## Fermi velocity and density of states near the Fermi level in crystals of three elements

Calculations with WC, performed in FLEUR, provide the Fermi velocity and density of states near the Fermi level of 7 crystals of three elements, which are shown in the table. Structural relaxation was done separately, with PBEsol, before the properties were calculated. The column for mean atomic mass comes from the chemical formula alone and not from the calculations.

```
crystal  structure  mean atomic mass (u)  mean Fermi velocity (×10⁵ m/s)  DOS within 0.2 eV of the Fermi level (states/eV per atom)
Li2InAu      F-43m                    81                          10.631                                                       0.30
RuWN           R3m                   100                           3.496                                                       0.48
LuVMo2        P2/m                   104                           3.652                                                       1.01
InAgSn        P3m1                   114                           9.767                                                       0.43
NiPtRu2       C2/m                   114                           3.083                                                       1.41
Ag2AuSn       P3m1                   133                          11.030                                                       0.30
LuPtSn2     P4/mmm                   152                           6.951                                                       0.47
```

The density of states near the Fermi level and the Fermi velocity tend to move in opposite directions: most crystals with a higher density of states near the Fermi level have a lower Fermi velocity. The comparison of LuVMo2 with RuWN runs against this pattern. Although LuVMo2 has a higher density of states near the Fermi level (1.01 states/eV per atom versus 0.48 states/eV per atom), its Fermi velocity of 3.652 ×10⁵ m/s is higher than that of RuWN (3.496 ×10⁵ m/s).